## Computed defect formation energy and density of states near the Fermi level for a set of point defects in crystals that contain nitrogen

The table lists the calculated defect formation energy and density of states near the Fermi level of 16 point defects in crystals that contain nitrogen. All values were obtained with PBE in VASP.

| crystal | crystal structure | defect | defect formation energy (eV) | DOS within 0.4 eV of the Fermi level (states/eV per atom) |
|---|---|---|---|---|
| Zr2TiN3 | P-3m1 | Zr vacancy, cell of 23 atoms | 2.9 | 0.337 |
| AlGa5P2N4 | P3m1 | Al-on-Ga antisite (site 4 of 5), cell of 36 atoms | -1.6 | 0.066 |
| AlFe6AsN2 | I-42m | Al-on-Fe antisite (13-fold site), cell of 40 atoms | 0.7 | 0.817 |
| NbMo2CN2 | P3m1 | N interstitial, cell of 25 atoms | 3.6 | 0.318 |
| TiMoN2 | P-6m2 | Mo-on-Ti antisite, cell of 36 atoms | 2.0 | 0.306 |
| W2MoN3 | P3m1 | N vacancy (site 5 of 6), cell of 47 atoms | 1.3 | 0.689 |
| TaNbN2 | Pmma | N interstitial, cell of 33 atoms | 4.2 | 0.236 |
| VMoN2 | P6_3/mmc | V-on-Mo antisite, cell of 32 atoms | -1.2 | 0.312 |
| AlGaAsN | P3m1 | Ga vacancy, cell of 35 atoms | 1.0 | 0.177 |
| HfTi2N3 | I4/mmm | N vacancy (next to 1 Hf and 5 Ti), cell of 29 atoms | 2.9 | 0.430 |
| Ti2CN | R-3m | N-on-C antisite, cell of 28 atoms | -1.7 | 0.337 |
| Ti4Al2CN | P-3m1 | Al vacancy, cell of 31 atoms | 3.0 | 0.554 |
| TaWN2 | Imm2 | Ta vacancy, cell of 31 atoms | 0.3 | 0.261 |
| Al3AsN2 | Imm2 | As-on-Al antisite (4-fold site), cell of 30 atoms | 2.5 | 0.111 |
| Ga2PN | R3m | Ga-on-P antisite, cell of 28 atoms | 2.2 | 0.166 |
| ZrHf5N6 | P-3m1 | Hf vacancy (site 2 of 3), cell of 35 atoms | 1.8 | 0.270 |

The N interstitial in TaNbN2 shows the highest defect formation energy in the table, 4.2 eV. The lowest defect formation energy, -1.7 eV, belongs to the N-on-C antisite in Ti2CN. The density of states near the Fermi level and the defect formation energy appear unrelated in these data.

Only neutral defects are considered. Atoms removed or added are exchanged with the pure elements.